The table below contains 13 point defects in crystals that contain antimony, together with their defect formation energy, maximum shift of a host atom and outward shift of the neighbours as calculated in SevenNet 0.13.0 with SevenNet-0.

| crystal | crystal structure | defect | defect formation energy (eV) | max. shift of a host atom (Å) | mean outward shift of neighbours (Å) |
|---|---|---|---|---|---|
| Al6Sb3As2P | P31m | As vacancy, cell of 35 atoms | 2.59 | 1.83 | -0.50 |
| AlInSbAs | R3m | As vacancy (next to 3 Al and 1 In), cell of 31 atoms | 2.41 | 1.55 | -0.35 |
| Al2In4Sb3P3 | P3m1 | P vacancy (site 2 of 3), cell of 35 atoms | 1.99 | 0.67 | -0.37 |
| In2SbAs | P3m1 | In vacancy (next to 1 As and 3 Sb), cell of 35 atoms | 1.14 | 0.41 | -0.37 |
| GeSb2Te4 | – | Te-on-Sb antisite (site 2 of 2), sheet, cell of 28 atoms | 0.42 | 0.37 | 0.02 |
| AlGa2SbAs2 | Cm | Ga vacancy (site 2 of 4), cell of 23 atoms | 1.57 | 0.36 | -0.26 |
| Ba2BiSbCl2O4 | Amm2 | O vacancy, cell of 29 atoms | 4.13 | 0.17 | 0.08 |
| Al8SbAs7 | Pm | Sb-on-As antisite (site 6 of 7), cell of 32 atoms | 0.75 | 0.16 | 0.15 |
| Sb | R-3m | Sb vacancy, cell of 31 atoms | 0.93 | 0.16 | 0.16 |
| Rb2Ca2SbAs | P4mm | As-on-Sb antisite, +1.5% biaxial strain in the (001) plane, cell of 24 atoms | -0.09 | 0.15 | -0.09 |
| KNaSb2O6 | R3 | Na-on-K antisite, cell of 40 atoms | 0.12 | 0.07 | -0.05 |
| SrCuSb | P6_3/mmc | Cu vacancy, cell of 23 atoms | 0.26 | 0.06 | -0.06 |
| Nb3Sb | Pm-3n | Nb vacancy, cell of 31 atoms | 1.14 | 0.04 | 0.00 |

Among these crystals, the maximum shift of a host atom of the As vacancy in Al6Sb3As2P is the largest, at 1.83 Å. That of the Nb vacancy in Nb3Sb is the smallest, at 0.04 Å. The table shows a tendency for the defect formation energy to be higher in crystals whose maximum shift of a host atom is larger. One exception concerns the Te-on-Sb antisite in GeSb2Te4 and the Nb vacancy in Nb3Sb. The maximum shift of a host atom is larger for the Te-on-Sb antisite in GeSb2Te4 (0.37 Å) than for the Nb vacancy in Nb3Sb (0.04 Å), while the defect formation energy of the Te-on-Sb antisite in GeSb2Te4, at 0.42 eV, is lower than that of the Nb vacancy in Nb3Sb, at 1.14 eV. All defects considered are neutral. Their energies are given for atoms exchanged with the pure elements.